This brief collects calculated values of minimum direct gap, electron affinity and ionisation energy for 11 films that contain lead. All calculations were done with PBE in Quantum ESPRESSO. Before these calculations, all structures were relaxed with PBEsol.

| crystal | crystal structure | film | minimum direct gap (eV) | electron affinity (eV) | ionisation energy (eV) |
|---|---|---|---|---|---|
| Pb3SeS2(10-10) | P-3m1 | 14.6 Å | 0.77 | 3.9 | 4.7 |
| PbS(001) | rock salt | 8.9 Å | 0.94 | 3.4 | 4.4 |
| Pb5Te2Se3(110) | C2/m | 8.3 Å | 0.94 | 3.7 | 4.6 |
| Pb5TeSe4(110) | C2/m | 8.2 Å | 0.98 | 3.6 | 4.6 |
| PbSnS2(110) | P4/mmm | 11.7 Å | 1.04 | 3.1 | 4.2 |
| SnPbSeS(11-20) | R3m | 8.4 Å | 1.06 | 3.5 | 4.4 |
| Pb5SeS4(11-20) | R-3m | 8.4 Å | 1.33 | 3.3 | 4.6 |
| CaPbTeSe(11-20) | – | 9 Å, Se at the surface | 1.68 | 3.1 | 4.6 |
| CaPbTe2(11-20) | – | 9 Å, Te at the surface | 1.71 | 3.2 | 4.7 |
| BaSn2PbS4(010) | – | 12 Å, Pb at the surface | 1.82 | 3.1 | 4.9 |
| CdPbSeS(11-20) | R3m | 8.0 Å | 1.95 | 3.3 | 4.9 |

As a rule, the minimum direct gap is smaller where the electron affinity is larger, though the trend is not strict. The trend does not hold for CdPbSeS(11-20) and PbSnS2(110). Although CdPbSeS(11-20) has a larger electron affinity (3.3 eV versus 3.1 eV), its minimum direct gap is larger, at 1.95 eV compared with 1.04 eV. The minimum direct gap is largest for CdPbSeS(11-20) and smallest for Pb3SeS2(10-10), with values of 1.95 eV and 0.77 eV.